VASP 6.6.1 was used with PBEsol to calculate the product of resistivity and mean free path, Drude plasma energy and net spin moment per atom of 8 crystals of three elements. The table gives the results. Mean atomic mass depends only on the formula. It is not a result of the calculations.

| crystal | structure | resistivity × mean free path (×10⁻¹⁶ Ω m²) | Drude plasma energy (eV) | mean atomic mass (u) | net moment per atom (μB) |
|---|---|---|---|---|---|
| NaTiSe2 | R-3m | 21.928 | 2.7 | 57.2 | 0.13 |
| CrMoB4 | Immm | 8.151 | 5.3 | 31.9 | 0.24 |
| VPtSi | half-Heusler | 19.952 | 2.2 | 91.4 | 0.33 |
| AlFe2B2 | Cmmm | 12.014 | 3.9 | 32.1 | 0.47 |
| CoCuPt2 | R3m | 7.121 | 6.5 | 128.2 | 0.55 |
| Co2MoGe | Heusler | 6.814 | 4.1 | 71.6 | 0.57 |
| AlCo2Mo | Heusler | 8.493 | 4.2 | 60.2 | 0.62 |
| MnNi2Si | Heusler | 7.520 | 5.8 | 50.1 | 0.93 |

Crystals with a larger product of resistivity and mean free path mostly have a lower Drude plasma energy. CrMoB4 is an exception. Its product of resistivity and mean free path is larger than that of Co2MoGe, 8.151 ×10⁻¹⁶ Ω m² against 6.814 ×10⁻¹⁶ Ω m². Yet its Drude plasma energy is higher, 5.3 eV against 4.1 eV.